### Band gaps of crystals that contain gallium

Here are calculated band gaps for 7 crystals that contain gallium. The calculations were done with WC in GPAW 26.7.0. Structure relaxation was done earlier with PBEsol, and I kept those structures here. The mean atomic mass is not a calculated result. It follows from the formula. Keep in mind that some of these crystals exist only on paper. Whether all of them can be made is not something these calculations show.

<table>
<tr><th>crystal</th><th>structure</th><th>band gap (eV)</th><th>mean atomic mass (u)</th></tr>
<tr><td>ScGa3O6</td><td>Cm</td><td>2.723</td><td>35</td></tr>
<tr><td>MgScGa3CdO8</td><td>R3m</td><td>2.389</td><td>37</td></tr>
<tr><td>GaInO3</td><td>R32</td><td>1.581</td><td>47</td></tr>
<tr><td>Al2GaIn2Sb5</td><td>Imm2</td><td>0.299</td><td>96</td></tr>
<tr><td>GaInBi2</td><td>P3m1</td><td>0.000</td><td>151</td></tr>
<tr><td>Ti2GaCuSe6</td><td>R3</td><td>0.000</td><td>70</td></tr>
<tr><td>Ga2RhRu</td><td>Heusler</td><td>0.000</td><td>86</td></tr>
</table>

On the whole, band gap falls as mean atomic mass rises in this table, with some exceptions. Al2GaIn2Sb5 does not fit the trend. Compared with Ti2GaCuSe6, its mean atomic mass is higher (96 u against 70 u), while its band gap is larger (0.299 eV against 0.000 eV). Of the entries, 3 contain oxygen. Their mean band gap is 2.231 eV, while the other crystals come to 0.075 eV.